The table lists net spin moment per atom and formation energy for 7 crystals of space group R-3m that contain arsenic. We compute all values with PBE in VASP 6.6.1.

| crystal | net moment per atom (μB) | formation energy (eV/atom) |
|---|---|---|
| Al2FeCoAs2 | 0.06 | -0.29 |
| Lu4Ni9As5 | 0.00 | -0.56 |
| Fe2Rh8As3P2 | 0.18 | -0.44 |
| Mn3SnAs | 0.00 | 0.28 |
| Fe10Bi4As | 1.69 | 0.54 |
| Co10As4P | 0.00 | -0.22 |
| GdYAs2 | 1.74 | -1.55 |

We find no clear link between the net spin moment per atom and the formation energy for these crystals.